**Crystals with the zinc-blende structure: volume per atom, band gap and density**

Calculations with TPSS, performed in VASP, provide the volume per atom, band gap and density of the 15 crystals with the zinc-blende structure gathered in the following table.

| crystal | volume per atom (Å³) | band gap (eV) | density (g/cm³) |
|---|---|---|---|
| BeO | 6.961 | 6.840 | 2.983 |
| BP | 11.734 | 1.257 | 2.956 |
| TaN | 13.435 | 0.000 | 12.048 |
| BAs | 13.903 | 1.188 | 5.120 |
| ScN | 14.665 | 2.445 | 3.338 |
| ZnSe | 22.961 | 1.457 | 5.220 |
| MgSe | 26.766 | 2.820 | 3.204 |
| HgS | 27.146 | 0.000 | 7.116 |
| GaSb | 29.396 | 0.000 | 5.408 |
| GeSn | 29.598 | 0.000 | 5.367 |
| GePb | 33.116 | 0.000 | 7.016 |
| InSb | 35.971 | 0.000 | 5.460 |
| CdTe | 36.128 | 0.815 | 5.516 |
| BiSb | 45.191 | 0.000 | 6.077 |
| PbTe | 49.493 | 0.798 | 5.617 |

Although the density of BeO (2.983 g/cm³) is close to that of BP (2.956 g/cm³), the band gap is quite different: 6.840 eV for BeO against 1.257 eV for BP. Crystals with a higher density tend to have a smaller band gap.

Among the departures from this tendency is PbTe. Its density of 5.617 g/cm³ exceeds the 5.367 g/cm³ of GeSn, whereas its band gap (0.798 eV) is larger than the 0.000 eV found for GeSn. Another exception is found in ScN and BP. Here ScN has the higher density, 3.338 g/cm³ against 2.956 g/cm³ for BP, while its band gap of 2.445 eV is larger than that of BP, which is 1.257 eV.